Maximum atomic spin moment and maximum gap near the Fermi level of point defects in crystals that contain oxygen

The table lists the maximum atomic spin moment and maximum gap near the Fermi level of 10 point defects in crystals that contain oxygen. All values were calculated with WC in SIESTA 5.4.2. Before these calculations, the structures were relaxed with r2SCAN.

```json
[
  {"crystal": "MgO2", "crystal structure": "Pa-3", "defect": "Na-doped, cell of 48 atoms", "max. spin moment of an atom (μB)": 0.07, "max. gap near the Fermi level (eV)": 3.64},
  {"crystal": "Li6BrClO2", "crystal structure": "P4/mmm", "defect": "Br vacancy, cell of 39 atoms", "max. spin moment of an atom (μB)": 0.08, "max. gap near the Fermi level (eV)": 2.33},
  {"crystal": "K6Si2O7", "crystal structure": "P2_1/c", "defect": "K vacancy (site 1 of 3), cell of 29 atoms", "max. spin moment of an atom (μB)": 0.11, "max. gap near the Fermi level (eV)": 3.85},
  {"crystal": "Sr2SnO4", "crystal structure": "Cmce", "defect": "In-doped, cell of 28 atoms", "max. spin moment of an atom (μB)": 0.17, "max. gap near the Fermi level (eV)": 2.86},
  {"crystal": "LaOF", "crystal structure": "R-3m", "defect": "Cu interstitial, cell of 25 atoms", "max. spin moment of an atom (μB)": 0.34, "max. gap near the Fermi level (eV)": 2.07},
  {"crystal": "Cs3TaO8", "crystal structure": "I-42m", "defect": "N-doped, cell of 24 atoms", "max. spin moment of an atom (μB)": 0.65, "max. gap near the Fermi level (eV)": 1.37},
  {"crystal": "HfO2", "crystal structure": "Pca2_1", "defect": "Hf vacancy, cell of 23 atoms", "max. spin moment of an atom (μB)": 0.91, "max. gap near the Fermi level (eV)": 3.70},
  {"crystal": "La2Ti2O7", "crystal structure": "Fd-3m", "defect": "V-doped, cell of 44 atoms", "max. spin moment of an atom (μB)": 0.92, "max. gap near the Fermi level (eV)": 1.97},
  {"crystal": "ZnO", "crystal structure": "zinc blende", "defect": "Co-doped, cell of 32 atoms", "max. spin moment of an atom (μB)": 2.57, "max. gap near the Fermi level (eV)": 0.44},
  {"crystal": "TiNiO3", "crystal structure": "R-3", "defect": "25% Fe", "max. spin moment of an atom (μB)": 3.74, "max. gap near the Fermi level (eV)": 0.75}
]
```

TiNiO3 with 25% Fe has the largest maximum atomic spin moment in the table, 3.74 μB. Na-doped MgO2 has the smallest maximum atomic spin moment, 0.07 μB. The maximum atomic spin moment and the maximum gap near the Fermi level tend to move in opposite directions. A larger maximum atomic spin moment usually comes with a smaller maximum gap near the Fermi level. An exception: the Hf vacancy in HfO2 has a larger maximum atomic spin moment than the Br vacancy in Li6BrClO2 (0.91 μB against 0.08 μB). Its maximum gap near the Fermi level is larger all the same (3.70 eV against 2.33 eV). The K vacancy in K6Si2O7 is also an exception. Its maximum atomic spin moment is larger than that of Na-doped MgO2, 0.11 μB against 0.07 μB. Yet its maximum gap near the Fermi level is larger: 3.85 eV against 3.64 eV. Compare the Hf vacancy in HfO2 and V-doped La2Ti2O7. Maximum atomic spin moment: 0.91 μB and 0.92 μB. Maximum gap near the Fermi level: 3.70 eV and 1.97 eV. Similar maximum atomic spin moment, different maximum gap near the Fermi level.